### Mean nearest-neighbour distance and minimum optical phonon frequency, crystals of three elements

Mean nearest-neighbour distance and minimum optical phonon frequency were calculated for 9 crystals of three elements with PBE in Quantum ESPRESSO and are collected below.

```
crystal  structure  mean nearest-neighbour distance (Å)  min. optical phonon at Γ (cm⁻¹)
CoRuSi2     P4/mmm                                 2.46                              123
AuPdSn      I4/mmm                                 2.79                               49
GeSiC2       P-4m2                                 1.93                              281
Zr2SiPb     Pmn2_1                                 2.77                               56
ZrHfS4       I-4m2                                 2.54                               40
AlInO3        C2/m                                 1.86                               78
La2TeO2     I4/mmm                                 2.63                               67
Mg3Se2S       Imm2                                 2.51                               74
NbMoN2       P-3m1                                 2.20                              189
```

AuPdSn has the largest mean nearest-neighbour distance in the table, 2.79 Å. AlInO3 has the smallest, 1.86 Å. Where the mean nearest-neighbour distance is larger, the minimum optical phonon frequency is mostly lower. Zr2SiPb vs ZrHfS4: the mean nearest-neighbour distance of Zr2SiPb is larger (2.77 Å vs 2.54 Å), its minimum optical phonon frequency higher (56 cm⁻¹ vs 40 cm⁻¹). Contrary to the trend. Another exception: the mean nearest-neighbour distance of NbMoN2 is larger than that of AlInO3 (2.20 Å vs. 1.86 Å), yet the minimum optical phonon frequency of NbMoN2 is higher (189 cm⁻¹ vs. 78 cm⁻¹).